### Films that contain cobalt: work function and net spin moment per atom

This table lists the work function and net spin moment per atom of 10 films that contain cobalt, as calculated with PBEsol in VASP.

| crystal | crystal structure | film | work function (eV) | net moment per atom (μB) |
|---|---|---|---|---|
| Fe2Co(010) | – | 8 Å, Fe at the surface | 4.99 | 2.3 |
| CaCoNiAs2(100) | I-4m2 | 6.0 Å | 4.04 | 0.0 |
| Fe5Co4Ni(110) | P4/mmm | 5.9 Å | 4.95 | 2.1 |
| FeCo4(100) | C2/m | 3.6 Å | 4.74 | 1.9 |
| Fe2CoNi(001) | Cmcm | 8.1 Å | 4.88 | 1.9 |
| CdCoIrSi(110) | P4mm | 4.0 Å | 4.71 | 0.4 |
| MnCo3(110) | P4/mmm | 3.9 Å | 4.87 | 2.2 |
| Co2Ir3(001) | – | 10 Å, Co at the surface | 4.49 | 0.8 |
| FeCo2Cu(001) | – | 8 Å, Cu at the surface | 4.89 | 1.5 |
| Co4Pd3(100) | C2/m | 15.6 Å | 4.77 | 1.2 |

Of all entries, Fe2Co(010) has the largest work function, at 4.99 eV, and CaCoNiAs2(100) the smallest, at 4.04 eV. In most cases, the crystals whose work function is larger also have a larger net spin moment per atom. One exception is FeCo2Cu(001): its work function is larger than that of MnCo3(110) (4.89 eV against 4.87 eV), yet its net spin moment per atom is smaller (1.5 μB against 2.2 μB).